Below are volume per atom, bulk modulus and band gap of 9 crystals that contain aluminium. All values were calculated with LDA using GPAW 26.7.0.

| crystal | volume per atom (Å³) | bulk modulus (GPa) | band gap (eV) |
|---|---|---|---|
| ScAlN2 (P4/mmm) | 9.652 | 242.4 | 0.512 |
| BaSrNbAlO6 (F-43m) | 11.809 | 191.2 | 3.139 |
| Al2CuIr (P4/mmm) | 12.914 | 192.1 | 0.000 |
| NbAlCu2 (Heusler) | 13.402 | 178.6 | 0.000 |
| AlPt (CsCl type) | 14.065 | 211.8 | 0.000 |
| LiAlSe2 (R-3m) | 17.877 | 57.6 | 1.424 |
| GaAlAs2 (R3m) | 22.363 | 76.0 | 0.862 |
| AlAs (zinc blende) | 22.381 | 75.9 | 1.322 |
| Li2AlGaTe4 (I-4) | 28.365 | 32.8 | 1.629 |

The bulk modulus and the volume per atom tend to move in opposite directions across the table. Counterexample: AlPt, bulk modulus 211.8 GPa, volume per atom 14.065 Å³, against BaSrNbAlO6, bulk modulus 191.2 GPa, volume per atom 11.809 Å³. The bulk modulus is higher for AlPt, the volume per atom larger.